**On the substitution energy and change in volume per atom of silicon-doped crystals**

Using UPET 0.3.1 with PET-MAD-S 1.6, the substitution energy and change in volume per atom were computed for 7 silicon-doped crystals. The table below summarises the results.

| crystal | crystal structure | defect | substitution energy (eV) | change in volume (%) |
|---|---|---|---|---|
| Lu6ZnSnC2 | P4/mmm | Si-doped, cell of 30 atoms | 2.6 | 4.43 |
| Ti2CN | P4/mmm | Si-doped, cell of 32 atoms | 3.7 | 3.25 |
| Al4GaAs5 | Imm2 | Si-doped, cell of 30 atoms | 1.9 | 0.11 |
| AlGaO3 | R3c | Si-doped, cell of 40 atoms | 2.1 | −0.47 |
| Al10WMo | P312 | Si-doped, cell of 36 atoms | 0.5 | −0.48 |
| TiTaAl4 | Imma | Si-doped, cell of 24 atoms | 0.1 | −0.84 |
| GaInN2 | Cm | Si-doped, cell of 36 atoms | −1.4 | −1.17 |

A larger change in volume per atom was usually found in the crystals whose substitution energy was higher. This tendency did not hold for Si-doped Ti2CN and Si-doped Lu6ZnSnC2. Although Si-doped Ti2CN had the higher substitution energy (3.7 eV against 2.6 eV), its change in volume per atom of 3.25 % was smaller than the 4.43 % of Si-doped Lu6ZnSnC2.

A mean change in volume per atom of −0.42 % was found for the 4 crystals that contain aluminium, against 2.17 % for the rest. No crystal in the table exceeded Si-doped Lu6ZnSnC2 in change in volume per atom (4.43 %), and none fell below Si-doped GaInN2 (−1.17 %).

The defects considered here were neutral. Their energies were calculated for atoms exchanged with the pure elements.